## Point defects in crystals that contain sulfur: maximum shift of a host atom, maximum gap near the Fermi level and defect formation energy

I calculated the maximum shift of a host atom, maximum gap near the Fermi level and defect formation energy of 6 point defects in crystals that contain sulfur with r2SCAN+D3(BJ), using GPAW, and put the results in the table below.

| crystal | crystal structure | defect | max. shift of a host atom (Å) | max. gap near the Fermi level (eV) | defect formation energy (eV) |
|---|---|---|---|---|---|
| PtSn3S8 | C2/m | S vacancy (site 3 of 4), cell of 23 atoms | 1.171 | 1.54 | 2.017 |
| In4Se3S | P3m1 | Se vacancy (site 1 of 3), cell of 31 atoms | 0.261 | 0.64 | 2.650 |
| SnS2 | CdI2 type | Li interstitial, cell of 28 atoms | 0.229 | 1.81 | -1.624 |
| ZrHfSe2S2 | Pm | Hf interstitial, cell of 25 atoms | 0.182 | 0.65 | -1.246 |
| SnSeS | P6_3mc | S-on-Sn antisite, cell of 24 atoms | 0.107 | 1.01 | 2.906 |
| W3MoS8 | Pmm2 | S-on-W antisite (site 1 of 3), cell of 24 atoms | 0.067 | 0.45 | 6.193 |

As a rough trend, the entries with a larger maximum gap near the Fermi level have a lower defect formation energy. It doesn't hold for every pair. For the S vacancy in PtSn3S8 I get a maximum gap near the Fermi level of 1.54 eV and a defect formation energy of 2.017 eV, for the Hf interstitial in ZrHfSe2S2 a maximum gap near the Fermi level of 0.65 eV and a defect formation energy of -1.246 eV, so the S vacancy in PtSn3S8 has the larger maximum gap near the Fermi level but its defect formation energy is higher. With a maximum gap near the Fermi level of 0.64 eV for the Se vacancy in In4Se3S and 0.65 eV for the Hf interstitial in ZrHfSe2S2, the two are close, yet the defect formation energy comes out at 2.650 eV and -1.246 eV. Taking only the 3 crystals that contain tin, the average maximum gap near the Fermi level is 1.45 eV. The remaining crystals average 0.58 eV. The Li interstitial in SnS2 has the largest maximum gap near the Fermi level in the table at 1.81 eV, and the S-on-W antisite in W3MoS8 has the smallest maximum gap near the Fermi level at 0.45 eV.

Each defect is neutral, and its energy assumes atoms are exchanged with the pure elements.